### Mean nearest-neighbour distance and surface energy calculated for films with (110) faces that contain selenium

The table below lists the mean nearest-neighbour distance and surface energy of 6 films with (110) faces that contain selenium. All values were calculated with PET-MAD-S 1.6+D3(BJ) in UPET.

\begin{tabular}{lrrrr}
\hline
crystal & crystal structure & film & mean nearest-neighbour distance (Å) & surface energy (J/m²) \\
\hline
HgSe(110) & zinc blende & 8.7 Å & 2.593 & 0.3 \\
InAgSe2(110) & I-42d & 6.6 Å & 2.554 & 0.5 \\
GaAgSe2(110) & I-42d & 6.4 Å & 2.409 & 0.5 \\
InCuSe2(110) & I-42d & 8.3 Å & 2.411 & 0.6 \\
GaCuSe2(110) & I-42d & 6.0 Å & 2.352 & 0.6 \\
CaSeO3(110) & Pnma & 10.3 Å & 1.817 & 0.7 \\
\hline
\end{tabular}

- The mean nearest-neighbour distance ranges from 1.817 Å for CaSeO3(110) to 2.593 Å for HgSe(110).
- In most cases, a larger mean nearest-neighbour distance goes together with a lower surface energy.
- Compare InCuSe2(110) and GaAgSe2(110): the mean nearest-neighbour distance is larger for InCuSe2(110) (2.411 Å as opposed to 2.409 Å), yet the surface energy of InCuSe2(110) is higher, at 0.6 J/m² against 0.5 J/m².